## Transverse speed of sound, longitudinal speed of sound and maximum zone-centre phonon frequency without LO shift of crystals of four elements

UPET 0.3.1 was used with PET-MAD-S 1.6 for all entries. The table holds transverse speed of sound, longitudinal speed of sound and maximum zone-centre phonon frequency without LO shift. It covers 20 crystals of four elements.

\begin{tabular}{lrrrr}
\hline
crystal & structure & transverse speed of sound (km/s) & longitudinal speed of sound (km/s) & max. phonon at Γ, no LO shift (cm⁻¹) \\
\hline
Hf2TaSi3C6 & P3m1 & 3.4 & 6.4 & 850.9 \\
SiGePb2O8 & C2/m & 3.2 & 6.2 & 765.2 \\
ZrTi2WC4 & I-4m2 & 4.6 & 7.7 & 694.6 \\
Y2Sc2InN5 & Immm & 4.6 & 7.6 & 615.6 \\
K5PS4Cl2 & Amm2 & 1.8 & 3.6 & 532.0 \\
SrLi4Se2Br2 & P4/mmm & 2.0 & 3.6 & 443.8 \\
AlGaIn4P6 & P3m1 & 2.9 & 5.2 & 441.9 \\
AlGa3In2P6 & Cm & 3.2 & 5.6 & 435.3 \\
Ti2TaNbSi4 & Pmm2 & 3.2 & 6.0 & 429.3 \\
TaWSi2Ge2 & P4mm & 3.7 & 5.8 & 336.0 \\
CaZn2SbP & Pmmm & 2.4 & 4.4 & 314.1 \\
AlGa2In3Sb6 & Cm & 2.1 & 3.8 & 304.7 \\
MgCdHgSe3 & P3m1 & 1.7 & 3.5 & 295.3 \\
Zn3Hg5Se4S4 & Cm & 1.6 & 3.4 & 294.3 \\
TaWMo2As4 & Pmm2 & 3.3 & 5.5 & 285.0 \\
In3BiAs3P & Amm2 & 1.1 & 3.3 & 273.4 \\
Ca3Ag3AsP2 & P-62m & 2.8 & 4.9 & 259.3 \\
ZnGaCuSb2 & Pmmm & 1.3 & 3.3 & 202.4 \\
CsPbICl2 & Pmmm & 1.1 & 2.4 & 191.4 \\
Y2GaIn2As & Amm2 & 1.7 & 3.3 & 173.5 \\
\hline
\end{tabular}

The maximum zone-centre phonon frequency without LO shift and the longitudinal speed of sound tend to rise together. A higher maximum zone-centre phonon frequency without LO shift usually comes with a higher longitudinal speed of sound. Some crystals may not follow. An exception is K5PS4Cl2 compared with TaWMo2As4. Its maximum zone-centre phonon frequency without LO shift is higher: 532.0 cm⁻¹ versus 285.0 cm⁻¹. Its longitudinal speed of sound is lower: 3.6 km/s versus 5.5 km/s. Among these crystals, Hf2TaSi3C6 has the highest maximum zone-centre phonon frequency without LO shift. Y2GaIn2As has the lowest one.